We worked through 16 crystals of space group R3 in Quantum ESPRESSO 7.5, computing the transverse speed of sound and elastic constant C44 of each with PBEsol, and the results went into the table below.

```json
[
  {"crystal": "ScAl5N6", "transverse speed of sound (km/s)": 5.335, "C44 (GPa)": 105.56},
  {"crystal": "Zr3Si3N8", "transverse speed of sound (km/s)": 3.885, "C44 (GPa)": 66.83},
  {"crystal": "Al5GaN6", "transverse speed of sound (km/s)": 5.570, "C44 (GPa)": 105.85},
  {"crystal": "Co3PdSi4", "transverse speed of sound (km/s)": 3.587, "C44 (GPa)": 87.69},
  {"crystal": "Co3PtSi4", "transverse speed of sound (km/s)": 3.166, "C44 (GPa)": 83.18},
  {"crystal": "KHgAs3O6", "transverse speed of sound (km/s)": 1.266, "C44 (GPa)": 6.71},
  {"crystal": "ScAl3O6", "transverse speed of sound (km/s)": 5.481, "C44 (GPa)": 116.72},
  {"crystal": "Co4Si3Ge", "transverse speed of sound (km/s)": 3.929, "C44 (GPa)": 114.03},
  {"crystal": "LiHgAs3O6", "transverse speed of sound (km/s)": 1.616, "C44 (GPa)": 7.87},
  {"crystal": "Co3IrSi4", "transverse speed of sound (km/s)": 3.477, "C44 (GPa)": 106.32},
  {"crystal": "Hf3Si3N8", "transverse speed of sound (km/s)": 3.171, "C44 (GPa)": 71.53},
  {"crystal": "Al2GaInO6", "transverse speed of sound (km/s)": 4.235, "C44 (GPa)": 86.24},
  {"crystal": "Y3AlO6", "transverse speed of sound (km/s)": 3.687, "C44 (GPa)": 74.39},
  {"crystal": "Li2TaSbO6", "transverse speed of sound (km/s)": 3.972, "C44 (GPa)": 122.21},
  {"crystal": "NaLiTaNbO6", "transverse speed of sound (km/s)": 3.409, "C44 (GPa)": 58.68},
  {"crystal": "Al3InO6", "transverse speed of sound (km/s)": 4.765, "C44 (GPa)": 104.39}
]
```

As a tendency rather than a strict rule, the crystals with the higher transverse speeds of sound also had the higher elastic constants C44. Al2GaInO6 and Co3IrSi4 were among the cases that broke the trend. With 4.235 km/s, Al2GaInO6 had a transverse speed of sound that was higher than the 3.477 km/s of Co3IrSi4, and still its elastic constant C44 of 86.24 GPa was lower than the 106.32 GPa of Co3IrSi4.

The highest transverse speed of sound in the table belonged to Al5GaN6 (5.570 km/s), and the lowest transverse speed of sound belonged to KHgAs3O6 (1.266 km/s). Zr3Si3N8 had a transverse speed of sound of 3.885 km/s and Co4Si3Ge one of 3.929 km/s, nearly equal, yet the elastic constant C44 of Zr3Si3N8 was 66.83 GPa and that of Co4Si3Ge was 114.03 GPa. Calculations like these did not tell us whether all of these crystals can be made, and some of them exist only on paper.